Data for films that contain beryllium: calculated band gap, ionisation energy and electron affinity

The table below lists the band gap, ionisation energy and electron affinity of 15 films that contain beryllium. All values were calculated with HSE06@PBE in GPAW 26.7.0. The crystal structures were relaxed beforehand with PBEsol, a different method from the one used for the values here.

```
crystal,crystal structure,film,band gap (eV),ionisation energy (eV),electron affinity (eV)
BeO(10-10),wurtzite,14.0 Å,7.3,8.42,1.081
ZnBeO2(110),I-42d,6.0 Å,4.5,7.73,3.209
LiBeBO3(010),P-1,7.9 Å,6.2,7.47,1.232
Mg2BeSi3N6(110),–,"10 Å, Be at the surface",4.2,7.24,3.045
BeSe(110),zinc blende,5.4 Å,2.6,6.62,3.976
Be2CdHgS4(11-20),P3m1,9.3 Å,2.6,6.24,3.681
ZnBeTeS(010),Cm,9.7 Å,2.8,6.15,3.307
ZnBe2CdTe3Se(010),Cm,8.2 Å,2.9,5.96,3.022
BeSiP2(11-20),R3m,10.8 Å,0.8,5.69,4.854
BeSnP2(110),I-42d,7.6 Å,1.3,5.61,4.347
BeTe(110),zinc blende,13.9 Å,2.2,5.57,3.401
Be3Te2Se(110),–,"12 Å, Se at the surface",2.4,5.57,3.209
Mg2Be4P3N(010),Cm,5.3 Å,1.5,5.33,3.849
Be5Sn5As4P6(110),–,"10 Å, As at the surface",0.9,5.26,4.395
Be5Sn5Sb4P6(110),–,"10 Å, Sb at the surface",0.9,4.79,3.928
```

Among these crystals the electron affinity is largest for BeSiP2(11-20) and smallest for BeO(10-10), with values of 4.854 eV and 1.081 eV. As a rule, crystals with a larger electron affinity have a smaller band gap, though the tendency is not strict. One exception is BeSe(110). Its electron affinity is larger than that of BeTe(110) (3.976 eV against 3.401 eV), yet its band gap is larger (2.6 eV against 2.2 eV).